**Calculated substitution energy, distance to the site's neighbours and change in volume per atom of point defects in crystals that contain niobium**

We report the substitution energy, distance to the site's neighbours and change in volume per atom of 7 point defects in crystals that contain niobium, calculated at the PET-OMat-S level with UPET.

\begin{tabular}{lrrrrr}
\hline
crystal & crystal structure & defect & substitution energy (eV) & mean distance to neighbours (Å) & change in volume (\%) \\
\hline
TaNbC2 & P4/mmm & Zr-doped, cell of 32 atoms & -0.747 & 2.29 & 0.90 \\
NbCu3Se4 & P-43m & Hf-doped, cell of 32 atoms & -0.584 & 2.53 & 0.93 \\
NbRu3 & P4/mmm & Ni-doped, −1.6\% biaxial strain in the (001) plane, cell of 32 atoms & -0.375 & 2.71 & -0.39 \\
Nb6AsP5 & Cm & Ti-doped, cell of 36 atoms & -0.306 & 2.56 & -0.23 \\
NbAl10W & P312 & Si-doped, cell of 48 atoms & 0.497 & 2.80 & -0.35 \\
NbSi2 & P6\_422 & W-doped, cell of 27 atoms & 0.758 & 2.69 & -0.98 \\
Nb4As3P & C2 & C-doped, cell of 32 atoms & 1.766 & 2.40 & -2.14 \\
\hline
\end{tabular}

Values of the substitution energy range from -0.747 eV for Zr-doped TaNbC2 to 1.766 eV for C-doped Nb4As3P. A higher substitution energy is, for the most part, accompanied by a smaller change in volume per atom. One exception is Hf-doped NbCu3Se4 relative to Zr-doped TaNbC2. The substitution energy is -0.584 eV for Hf-doped NbCu3Se4 and -0.747 eV for Zr-doped TaNbC2, but the change in volume per atom of Hf-doped NbCu3Se4, 0.93 %, is larger than the 0.90 % of Zr-doped TaNbC2.